**Table of electron affinity, minimum direct gap and ionisation energy for films with (10-10) faces**

This table contains 15 films with (10-10) faces together with their electron affinity, minimum direct gap and ionisation energy, each calculated with HSE06@PBE as implemented in GPAW 26.7.0. The structures used in these calculations had previously been relaxed with PBEsol.

\begin{tabular}{lrrrrr}
\hline
crystal & crystal structure & film & electron affinity (eV) & minimum direct gap (eV) & ionisation energy (eV) \\
\hline
BaNaP(10-10) & P-62m & 13.6 Å & 1.62 & 1.2 & 2.81 \\
NaLi2H3(10-10) & P-3m1 & 10.5 Å & 1.20 & 3.4 & 4.23 \\
Ca2HN(10-10) & P-3m1 & 6.0 Å & 1.30 & 3.0 & 4.25 \\
Ga3As2N(10-10) & – & 10 Å, N at the surface & 4.70 & 0.5 & 5.18 \\
AlGa3In2As6(10-10) & P31m & 18.4 Å & 3.88 & 1.3 & 5.21 \\
Al6SeC3S2(10-10) & – & 10 Å, Al at the surface & 2.88 & 2.4 & 5.31 \\
BP(10-10) & wurtzite & 11.0 Å & 4.11 & 2.3 & 5.38 \\
CdTe(10-10) & wurtzite & 11.9 Å & 3.71 & 2.0 & 5.67 \\
Zn3Te2Se(10-10) & – & 11 Å, Se at the surface & 3.50 & 2.4 & 5.92 \\
CdS(10-10) & NiAs type & 9.9 Å & 4.82 & 1.4 & 6.24 \\
ZnS(10-10) & wurtzite & 16.4 Å & 3.31 & 3.5 & 6.79 \\
KTlCl2(10-10) & P-3m1 & 15.0 Å & 2.18 & 4.6 & 6.79 \\
BeO(10-10) & wurtzite & 9.3 Å & 1.10 & 7.4 & 8.41 \\
Li2HfF6(10-10) & P-31m & 4.3 Å & 1.03 & 9.5 & 10.47 \\
LuF3(10-10) & P-3m1 & 6.6 Å & 1.57 & 9.8 & 11.40 \\
\hline
\end{tabular}

A larger electron affinity is mostly accompanied by a smaller minimum direct gap in this table. Compared with BaNaP(10-10), BP(10-10) has a larger electron affinity (4.11 eV against 1.62 eV) and nevertheless a larger minimum direct gap (2.3 eV against 1.2 eV).

Likewise, the electron affinity of KTlCl2(10-10) (2.18 eV) is larger than that of Ca2HN(10-10) (1.30 eV), while the minimum direct gap of KTlCl2(10-10) (4.6 eV) is larger than that of Ca2HN(10-10) (3.0 eV). The minimum direct gap ranges from 0.5 eV for Ga3As2N(10-10) to 9.8 eV for LuF3(10-10).